This table summarizes calculated values of formation energy, density, density of states at the Fermi level and volume per atom for 6 crystals of two elements. Each value comes from AM05, as implemented in SIESTA.

```
crystal	formation energy (eV/atom)	density (g/cm³)	DOS at the Fermi level (states/eV per atom)	volume per atom (Å³)
NiSi (Pmmn)	-0.597	6.44	0.272	11.185
BaPb (Cmcm)	-0.665	7.05	0.353	40.581
CaAg5 (P6/mmm)	-0.146	7.82	0.392	20.499
SrAg5 (P6/mmm)	-0.183	8.21	0.411	21.125
YAg5 (P6/mmm)	-0.101	8.76	0.488	19.851
LaAg5 (P6/mmm)	-0.146	9.04	0.524	20.760
```

Of all entries, LaAg5 shows the highest density of states at the Fermi level and NiSi the lowest. Each crystal holds the same place in the ranking by density of states at the Fermi level as in the ranking by density.